# Band gaps for a set of crystals that contain lithium

Using FLEUR with PBE, band gaps were computed for 15 crystals that contain lithium, and these values make up the table below. All geometries come from an earlier relaxation with PBEsol. Keep in mind that the mean atomic mass follows from the formula alone.

```
crystal             mean atomic mass (u)  band gap (eV)
NaLi2H3 (P-3m1)                      6.6           3.85
Li6HS2Cl (C2)                       14.2           3.33
Li2TiO3 (Immm)                      18.3           2.16
Li2TiF6 (P4_2/mnm)                  19.5           4.64
Li4CuAsF3 (P6/mmm)                  24.8           0.00
LiBrF6 (R-3)                        25.1           3.77
LiNbO3 (R-3c)                       29.6           2.59
Li5BiO (F-43m)                      37.1           0.17
LiBeSb (P6_3mc)                     45.9           0.82
LiGaGe (P6_3mc)                     49.8           0.00
Li2InPd (F-43m)                     58.8           0.00
LiSbSeS (Cc)                        59.9           0.00
LiInTe2 (R-3m)                      94.2           0.00
LiPd2Bi (Pm-3m)                    107.2           0.00
LiSnPb (P6_3/mmc)                  110.9           0.00
```

Mean atomic mass and band gap tend to move in opposite directions here, a higher mean atomic mass mostly coming with a smaller band gap. Compare LiBeSb with Li4CuAsF3. With 45.9 u against 24.8 u, LiBeSb has the higher mean atomic mass, and still its band gap is larger: 0.82 eV against 0.00 eV. Likewise, compare LiBrF6 with Li2TiO3. The mean atomic mass of LiBrF6 is higher (25.1 u versus 18.3 u), and still its band gap of 3.77 eV is larger than that of Li2TiO3, which is 2.16 eV. Similar mean atomic mass does not guarantee similar band gap, as Li4CuAsF3 (24.8 u, 0.00 eV) and LiBrF6 (25.1 u, 3.77 eV) show.